Density of states near the Fermi level, maximum shift of a host atom and defect formation energy of boron interstitials

The density of states near the Fermi level, maximum shift of a host atom and defect formation energy shown below were not measured but calculated, with PBEsol in VASP 6.6.1, for 17 boron interstitials.

```
crystal     crystal structure                            defect  DOS within 0.4 eV of the Fermi level (states/eV per atom)  max. shift of a host atom (Å)  defect formation energy (eV)
CaMgNi4                 F-43m  B interstitial, cell of 25 atoms                                                      0.799                          0.448                          0.96
LaHg2                  P6/mmm  B interstitial, cell of 37 atoms                                                      0.667                          0.140                          2.21
Zr4HfTiSi4               P4/m  B interstitial, cell of 31 atoms                                                      0.652                          0.273                         −0.79
OsO2                   rutile  B interstitial, cell of 25 atoms                                                      0.463                          0.341                          1.14
Li11Mg                  P-6m2  B interstitial, cell of 49 atoms                                                      0.441                          0.116                          1.63
Nb3C2I                  P-3m1  B interstitial, cell of 25 atoms                                                      0.419                          1.469                          1.97
Ti2NO                    R-3m  B interstitial, cell of 29 atoms                                                      0.399                          1.447                          3.19
Sb                       R-3m  B interstitial, cell of 33 atoms                                                      0.380                          0.782                          2.73
Nb2CN                    R-3m  B interstitial, cell of 29 atoms                                                      0.370                          0.633                          3.30
ZrSi2                    Cmcm  B interstitial, cell of 31 atoms                                                      0.366                          0.295                          2.45
NiH                 rock salt  B interstitial, cell of 33 atoms                                                      0.360                          1.621                          1.08
Al4CuRu                P4/mmm  B interstitial, cell of 25 atoms                                                      0.351                          0.190                          0.18
TiSi2                    Cmcm  B interstitial, cell of 31 atoms                                                      0.320                          0.239                          2.42
ZrN                 rock salt  B interstitial, cell of 33 atoms                                                      0.287                          1.484                          3.93
PtSi                     Pnma  B interstitial, cell of 33 atoms                                                      0.276                          0.329                          4.01
Ta2Nb3N5                P-6m2  B interstitial, cell of 41 atoms                                                      0.172                          0.084                          4.90
HfB2                   P6/mmm  B interstitial, cell of 25 atoms                                                      0.142                          0.701                          8.55
```

Reading down the column, we find that the maximum shift of a host atom is largest for the B interstitial in NiH, at 1.621 Å, and smallest for the B interstitial in Ta2Nb3N5, at 0.084 Å. For these crystals, the maximum shift of a host atom varies without any clear link to the defect formation energy.

All defects here are neutral, and their energies refer to atoms exchanged with the pure elements.